Results for crystals that contain tellurium: transverse speed of sound, density, mean nearest-neighbour distance and minimum optical phonon frequency

We calculated transverse speed of sound, density, mean nearest-neighbour distance and minimum optical phonon frequency for 10 crystals that contain tellurium with PET-OMAD-S in UPET, and the results are collected in the table below.

```
crystal      structure  transverse speed of sound (km/s)  density (g/cm³)  mean nearest-neighbour distance (Å)  min. optical phonon at Γ (cm⁻¹)
Sn6Te2Se3S          Pm                              1.90             6.26                                 2.95                            16.45
Hg5TeSe4         I-4m2                              1.24             8.02                                 2.68                            11.45
Cu2Ag2TeSe        P4mm                              0.90             8.38                                 2.66                            31.07
Zn3HgTe4          P3m1                              1.70             6.36                                 2.65                            21.32
ZnGa2Te4           I-4                              1.89             5.75                                 2.64                            57.90
PdPtTe2            R3m                              1.16            10.42                                 2.62                            83.85
Zn4Te3Se         P-43m                              2.06             5.65                                 2.53                            53.37
WTeS             F-43m                              1.66             8.72                                 2.52                            74.73
Mg3ZnTeSe2S       Amm2                              2.07             3.67                                 2.52                            36.15
Mg3CdTeS3         P3m1                              2.12             3.33                                 2.50                            32.17
```

- The highest transverse speed of sound in the table belongs to Mg3CdTeS3, at 2.12 km/s, and the lowest to Cu2Ag2TeSe, at 0.90 km/s.
- In most cases a higher transverse speed of sound goes along with a lower density.
- Sn6Te2Se3S and ZnGa2Te4 are a case where it does not hold. Sn6Te2Se3S has 1.90 km/s for transverse speed of sound and ZnGa2Te4 has 1.89 km/s, yet the density of Sn6Te2Se3S is higher, at 6.26 g/cm³ against 5.75 g/cm³.
- If we split the table, the 4 crystals that contain sulfur come to 1.94 km/s on average for transverse speed of sound, and the remaining ones to 1.49 km/s.

Whether all of these crystals can be made is not something these calculations reveal, and some of them have only been described on paper.